This table records the net spin moment per atom and degree of spin polarisation near the Fermi level obtained for 17 crystals that contain iron. All values were calculated with PBE in VASP.

| crystal | structure | net moment per atom (μB) | degree of spin polarisation (%) |
|---|---|---|---|
| Y2MnFeO6 | Fm-3m | 0.70 | 84.2 |
| Mn2FeIr | Heusler | 1.77 | 82.3 |
| Fe2Co2NiPd | P4/mmm | 1.67 | 68.4 |
| Fe4Ni2Cu | R-3m | 1.71 | 68.0 |
| Fe2Pt | CdI2 type | 1.98 | 65.0 |
| FeCoNi | P2/m | 1.64 | 62.6 |
| Fe4Ni3 | R-3m | 1.74 | 60.6 |
| Fe2CoSi | P4/mmm | 1.26 | 55.3 |
| Fe3NiPdPt | Pmm2 | 1.65 | 48.8 |
| FeNiPt | Imm2 | 1.25 | 48.5 |
| MgFePd | Imma | 0.92 | 39.9 |
| GaFe3 | P6_3/mmc | 1.66 | 34.7 |
| FeCo3Ni3Ru | P-4m2 | 1.28 | 17.8 |
| MnFeSn4 | I422 | 0.66 | 17.7 |
| Fe5Co | Cmmm | 2.25 | 13.3 |
| Fe7Ni | C2/m | 2.25 | 7.6 |
| Mn5FeSn2 | Amm2 | 1.32 | 5.8 |

Comparing net spin moment per atom with degree of spin polarisation near the Fermi level for these crystals gave no clear tendency in either direction. Although Fe2CoSi and FeCo3Ni3Ru were nearly matched in net spin moment per atom (1.26 μB against 1.28 μB), the degree of spin polarisation near the Fermi level came out at 55.3 % for Fe2CoSi and 17.8 % for FeCo3Ni3Ru.